Computed band gap, volume per atom and density of crystals that contain hydrogen

For 7 crystals that contain hydrogen, the band gap, volume per atom and density given below were calculated with TM using VASP.

```json
[
  {"crystal": "CaH2", "structure": "fluorite", "band gap (eV)": 0.2, "volume per atom (Å³)": 13.029, "density (g/cm³)": 1.788},
  {"crystal": "Ca4H7F", "structure": "P-43m", "band gap (eV)": 1.1, "volume per atom (Å³)": 13.081, "density (g/cm³)": 1.972},
  {"crystal": "CaHF", "structure": "half-Heusler", "band gap (eV)": 4.6, "volume per atom (Å³)": 13.304, "density (g/cm³)": 2.500},
  {"crystal": "Ca4H3F5", "structure": "P-43m", "band gap (eV)": 4.8, "volume per atom (Å³)": 13.350, "density (g/cm³)": 2.678},
  {"crystal": "Ac2PH2Br", "structure": "P-3m1", "band gap (eV)": 1.5, "volume per atom (Å³)": 21.827, "density (g/cm³)": 7.189},
  {"crystal": "Ac4AsPH4Br2", "structure": "C2/m", "band gap (eV)": 1.5, "volume per atom (Å³)": 22.114, "density (g/cm³)": 7.370},
  {"crystal": "Ac2AsH2Br", "structure": "P-3m1", "band gap (eV)": 1.4, "volume per atom (Å³)": 22.413, "density (g/cm³)": 7.543}
]
```

Every crystal holds the same position whether the table is sorted by density or by volume per atom. Of all entries, the highest density belongs to Ac2AsH2Br (7.543 g/cm³) and the lowest density to CaH2 (1.788 g/cm³). Such calculations leave open whether each of these crystals can be synthesized. Some of them have been described only theoretically.